# Computed defect formation energy and gap between filled and empty levels across nitrogen interstitials in crystals that contain nitrogen

Collected below are 9 nitrogen interstitials in crystals that contain nitrogen and their defect formation energy and gap between filled and empty levels, each value the result of a PBE calculation in Quantum ESPRESSO.

| crystal | crystal structure | defect | defect formation energy (eV) | gap between filled and empty levels (eV) |
|---|---|---|---|---|
| ZrHf2N4 | Pm | N interstitial, cell of 29 atoms | 1.7 | 0.842 |
| Ge3N4 | P31c | N interstitial, cell of 29 atoms | 4.1 | 0.797 |
| Al3InN4 | P-43m | N interstitial, cell of 33 atoms | 3.9 | 0.761 |
| Si5Ge7N16 | P1 | N interstitial, cell of 29 atoms | 4.6 | 0.703 |
| AlGa2N3 | P3m1 | N interstitial, cell of 37 atoms | 4.2 | 0.575 |
| AlGaInN3 | P3m1 | N interstitial, cell of 37 atoms | 3.2 | 0.459 |
| AlN | wurtzite | N interstitial, cell of 37 atoms | 7.6 | 0.302 |
| YScGaN3 | P3m1 | N interstitial, −3% biaxial strain in the (0001) plane, cell of 25 atoms | 3.6 | 0.000 |
| YSc3In2N6 | Pmm2 | N interstitial, cell of 25 atoms | 2.4 | 0.000 |

Looking at defect formation energy alone, the N interstitial in AlN leads with 7.6 eV, and the N interstitial in ZrHf2N4 trails with 1.7 eV. Whatever connection there may be between defect formation energy and gap between filled and empty levels, it does not show up in these numbers. Split the table in two. The 4 crystals that contain aluminium average 4.7 eV in defect formation energy, the remainder 3.3 eV. In these figures, the defects carry no charge, and atoms are exchanged with the pure elements.